**Calculated effective hole mass and minimum direct gap of crystals of space group P3_121**

This table gives the effective hole mass and minimum direct gap of 7 crystals of space group P3_121 as calculated with PBEsol in Quantum ESPRESSO 7.5.

\begin{tabular}{lrr}
\hline
crystal & hole mass (mₑ) & minimum direct gap (eV) \\
\hline
Se & 0.207 & 0.4 \\
GeSe2 & 0.624 & 1.1 \\
S & 0.863 & 2.2 \\
GeS2 & 0.961 & 1.8 \\
CdF2 & 1.695 & 2.1 \\
ZnF2 & 2.842 & 3.8 \\
SrLi2SiO4 & 3.291 & 4.9 \\
\hline
\end{tabular}

In most pairs of crystals, the one with the larger effective hole mass also has the larger minimum direct gap. Compare GeS2 with S: although GeS2 has the larger effective hole mass, 0.961 mₑ as opposed to 0.863 mₑ, its minimum direct gap (1.8 eV) is smaller than that of S (2.2 eV). The effective hole mass spans from 0.207 mₑ for Se to 3.291 mₑ for SrLi2SiO4.